The density of states near the Fermi level, change in volume per atom, distance to the site's neighbours and substitution energy of point defects in crystals that contain hafnium

For 8 point defects in crystals that contain hafnium, the density of states near the Fermi level, change in volume per atom, distance to the site's neighbours and substitution energy given below were calculated with LDA using the unnamed plane-wave code.

| crystal | crystal structure | defect | DOS within 0.4 eV of the Fermi level (states/eV per atom) | change in volume (%) | mean distance to neighbours (Å) | substitution energy (eV) |
|---|---|---|---|---|---|---|
| ZrHfAs3Se | Cmm2 | P-doped, +3% biaxial strain in the (110) plane, cell of 24 atoms | 0.23 | -0.304 | 2.801 | -0.004 |
| ZrHfC | Pmn2_1 | W-doped, cell of 24 atoms | 0.60 | -1.779 | 2.123 | 0.646 |
| Hf3TaNb2N6 | P3m1 | Ti-doped, cell of 48 atoms | 0.30 | -0.736 | 2.167 | -0.017 |
| Hf4CN2 | I4/mmm | B-doped, cell of 35 atoms | 0.42 | 1.127 | 2.296 | 3.316 |
| HfB2 | P6/mmm | Nb-doped, cell of 24 atoms | 0.14 | -0.890 | 2.461 | 0.883 |
| ZrHf2Ti2N5 | R3m | Sn-doped, cell of 40 atoms | 0.35 | 0.826 | 2.251 | 6.748 |
| HfAl3 | I4/mmm | Ta-doped, cell of 40 atoms | 0.28 | -0.700 | 2.822 | 0.745 |
| HfTa2C3 | Immm | Si-doped, −1.5% biaxial strain in the (001) plane, cell of 30 atoms | 0.28 | 1.708 | 2.379 | 4.061 |

W-doped ZrHfC shows the highest density of states near the Fermi level in the table (0.60 states/eV per atom), while Nb-doped HfB2 shows the lowest density of states near the Fermi level (0.14 states/eV per atom). On the whole, the density of states near the Fermi level falls as the distance to the site's neighbours rises, though the trend admits exceptions. B-doped Hf4CN2 has a larger distance to the site's neighbours than Ti-doped Hf3TaNb2N6 (2.296 Å against 2.167 Å), yet its density of states near the Fermi level is higher, at 0.42 states/eV per atom against 0.30 states/eV per atom. Another counterexample is Ta-doped HfAl3, whose distance to the site's neighbours is larger than that of Nb-doped HfB2 (2.822 Å against 2.461 Å), while its density of states near the Fermi level, at 0.28 states/eV per atom, is higher than the 0.14 states/eV per atom of Nb-doped HfB2. A mean density of states near the Fermi level of 0.43 states/eV per atom applies to the 3 crystals that contain carbon, while the rest average 0.26 states/eV per atom. Each defect is neutral, and its energy is calculated for atoms exchanged with the pure elements.